The table lists extinction coefficient at 193 nm and lattice parameter a for 12 crystals of space group I-42d. All values were calculated with r2SCAN in VASP.

```
crystal  extinction coefficient at 193 nm  a (Å)
CuGeP2                                2.4  5.323
GePbP2                                2.3  6.773
SiSnAs2                               2.2  6.798
MgPbP2                                2.2  5.962
CuBSe2                                1.7  5.289
AlAgSe2                               1.6  5.997
ScCuS2                                1.4  5.431
ScAgS2                                1.2  5.771
CuBS2                                 1.0  4.988
AlCuS2                                1.0  5.293
Zn2GeO4                               0.4  7.128
Zn2SiO4                               0.3  7.025
```

Of all entries, CuGeP2 has the highest extinction coefficient at 193 nm (2.4) and Zn2SiO4 the lowest (0.3). The lattice parameter a and the extinction coefficient at 193 nm appear unrelated here. A mean extinction coefficient at 193 nm of 2.3 is found for the 3 crystals that contain phosphorus, against 1.2 for the rest. A close match in lattice parameter a is found for CuGeP2 and AlCuS2, at 5.323 Å and 5.293 Å. In extinction coefficient at 193 nm they are clearly apart, at 2.4 and 1.0.